The table below lists the change in volume per atom and distance to the site's neighbours of 11 oxygen-doped crystals. All values were calculated with GFN1-xTB in tblite.

| crystal | crystal structure | defect | change in volume (%) | mean distance to neighbours (Å) |
|---|---|---|---|---|
| C | diamond | O-doped, cell of 32 atoms | 3.034 | 1.767 |
| Si3N4 | P6_3/m | O-doped, cell of 28 atoms | 1.900 | 1.891 |
| GaN | Cmc2_1 | O-doped, +1.5% biaxial strain in the (11-20) plane, cell of 32 atoms | 1.456 | 2.112 |
| TiN | rock salt | O-doped, cell of 32 atoms | 0.539 | 2.162 |
| Ti2CN | Pmmn | O-doped, cell of 32 atoms | 0.507 | 2.176 |
| Ti4CN3 | P4/mmm | O-doped, cell of 32 atoms | 0.475 | 2.167 |
| Ti2N | P4_2/mnm | O-doped, cell of 24 atoms | 0.404 | 2.107 |
| Ti8C5 | R-3m | O-doped, cell of 52 atoms | −0.066 | 2.147 |
| Ti2C | R-3m | O-doped, cell of 36 atoms | −0.097 | 2.144 |
| GaInAsP | R3m | O-doped, cell of 32 atoms | −2.549 | 2.300 |
| BN | Fmm2 | O-doped, cell of 24 atoms | −4.874 | 1.473 |

Of all the crystals in the table, O-doped C had the largest change in volume per atom (3.034 %), and O-doped BN had the smallest change in volume per atom (−4.874 %). Sorting the crystals by change in volume per atom did not bring them into any recognisable order of distance to the site's neighbours.